Calculated density and volume per atom for elemental crystals

Listed below are 19 elemental crystals together with their density and volume per atom. The values come from r2SCAN+D3(BJ) calculations performed in the unnamed plane-wave code.

```
crystal  structure  density (g/cm³)  volume per atom (Å³)
Ba             bcc              3.6                 62.99
I             Cmce              5.1                 41.68
I             Fmmm              5.3                 39.74
Bi            R-3m              9.8                 35.51
Sn         diamond              5.6                 34.90
Tb             fcc              8.2                 32.29
Sb            R-3m              6.6                 30.57
P             C2/m              1.8                 28.91
Se          P3_121              4.8                 27.12
In             bcc              7.3                 25.96
As            Cmce              5.3                 23.38
Zr             hcp              6.6                 23.07
Ta             bcc             16.8                 17.84
P             R-3m              3.3                 15.48
Mo             bcc             10.3                 15.43
P            Pm-3m              3.6                 14.15
P              bcc              3.7                 13.96
Rh             fcc             12.6                 13.54
V              bcc              6.5                 13.06
```

The largest volume per atom in the table belongs to Ba (62.99 Å³), and the smallest to V (13.06 Å³). Within this table, knowing the volume per atom of a crystal gives little indication of its density. Density is the mean atomic mass divided by the volume per atom. When the mass is given in u and the volume in Å³, the result is converted to g/cm³ by multiplying by 1.6605. Although their volumes per atom are almost equal, at 15.48 Å³ and 15.43 Å³, P (R-3m) and Mo differ markedly in density: 3.3 g/cm³ against 10.3 g/cm³.